# Table of volume per atom, elastic constant C44 and effective hole mass for crystals that contain indium

The table covers 6 crystals that contain indium. For each one it lists the volume per atom, elastic constant C44 and effective hole mass, as calculated in SIESTA 5.4.2 with PBEsol+D3(BJ).

```
crystal    structure  volume per atom (Å³)  C44 (GPa)  hole mass (mₑ)
GaInSe2          R3m                 25.56       16.4            0.10
GaInS2           R3m                 22.50       18.9            0.27
AlIn5P6         P3m1                 24.28       26.9            0.22
InP      zinc blende                 25.17       42.4            0.13
In3BP4         P-43m                 21.02       53.0            0.46
In2SeS           R3m                 26.68       14.4            0.15
```

A larger volume per atom usually goes with a lower elastic constant C44 in this table. This is a tendency, and it has exceptions. InP and GaInS2 run against this: InP has the larger volume per atom (25.17 Å³ against 22.50 Å³), yet its elastic constant C44 is higher (42.4 GPa against 18.9 GPa). It helps to group the crystals. Those that contain phosphorus, 3 in all, have a mean elastic constant C44 of 40.8 GPa, while the others come to 16.6 GPa. The elastic constant C44 runs from 14.4 GPa for In2SeS up to 53.0 GPa for In3BP4.